# Films with (110) faces: ionisation energy, minimum direct gap and electron affinity

The table lists 13 films with (110) faces with their ionisation energy, minimum direct gap and electron affinity. We calculate all values with PBE0@PBE in GPAW 26.7.0. The geometries are those relaxed with PBE, not with the method used for the values.

```
crystal          crystal structure                     film  ionisation energy (eV)  minimum direct gap (eV)  electron affinity (eV)
SrCa2Cl2F4(110)                  –  10 Å, Cl at the surface                    10.0                    7.577                   2.379
SiO2(110)                    I-42d                   10.7 Å                    10.0                    6.346                   3.656
Al2O3(110)                    C2/m                   11.4 Å                     8.2                    5.843                   2.433
LaNO4(110)                I4_1/amd                    5.0 Å                     7.9                    5.652                   2.216
KI(110)                  CsCl type                    9.2 Å                     6.1                    4.617                   1.447
Cd2As2O7(110)                 C2/m                    5.6 Å                     9.2                    4.596                   4.773
K3Ag2Cl5(110)                    –  11 Å, Ag at the surface                     8.5                    4.551                   3.995
SiSe2(110)                   I-42d                   12.1 Å                     7.3                    3.708                   3.555
SrS(110)                 rock salt                    6.4 Å                     4.8                    3.021                   1.810
AlAs(110)              zinc blende                    8.1 Å                     6.1                    2.984                   3.692
Pb2SeS(110)                 P4/mmm                    6.1 Å                     5.2                    2.672                   2.510
CdTe(110)              zinc blende                   14.0 Å                     6.1                    2.469                   3.636
Pb6Te2SeS3(110)               P2/m                    7.6 Å                     5.7                    1.984                   3.752
```

As a rule, a higher ionisation energy comes with a larger minimum direct gap. The rule is a tendency, not a law. An exception is CdTe(110) against SrS(110): CdTe(110) has the higher ionisation energy of the two (6.1 eV against 4.8 eV), yet its minimum direct gap of 2.469 eV is smaller than that of SrS(110) (3.021 eV). The mean ionisation energy is 5.2 eV for the 3 crystals that contain sulfur and 7.9 eV for all others.